The table below lists the maximum shift of a host atom and defect formation energy of 12 lithium interstitials, calculated with SevenNet-l3i5 in SevenNet.

```
crystal    crystal structure                                                                      defect  max. shift of a host atom (Å)  defect formation energy (eV)
AlIn4AsP4                R3m                                           Li interstitial, cell of 31 atoms                          0.086                         -0.46
Al5As3P2                 R3m                                           Li interstitial, cell of 41 atoms                          0.086                         -0.16
LaGaSe2O              Pca2_1                                           Li interstitial, cell of 41 atoms                          0.137                         -1.12
TaNbO5                    Pm                                           Li interstitial, cell of 29 atoms                          0.154                         -1.88
SiGe2SnO8               Cmmm                                           Li interstitial, cell of 25 atoms                          0.177                         -0.39
Si2GeN4                   Cc                                           Li interstitial, cell of 29 atoms                          0.223                          2.03
ZrHf3O8                 Pmm2                                           Li interstitial, cell of 25 atoms                          0.286                          1.18
Zn2GeSnO6                 R3                                           Li interstitial, cell of 41 atoms                          0.393                         -1.07
In2O3                   Pbcn                                           Li interstitial, cell of 41 atoms                          0.416                          0.14
K5Te3                   I4/m                                           Li interstitial, cell of 33 atoms                          0.558                         -0.45
Cu4HN                  P-42m  Li interstitial, +1.2% biaxial strain in the (001) plane, cell of 25 atoms                          0.607                         -1.14
LiGe2N3               Cmc2_1                                           Li interstitial, cell of 37 atoms                          0.932                          0.60
```

For these crystals, knowing the maximum shift of a host atom tells us little about the defect formation energy, since the two are not clearly related here. Among the crystals, 3 contain nitrogen. Their maximum shift of a host atom averages 0.587 Å, and that of the others averages 0.255 Å.

The energies listed are those of neutral defects, where atoms are exchanged with the pure elements.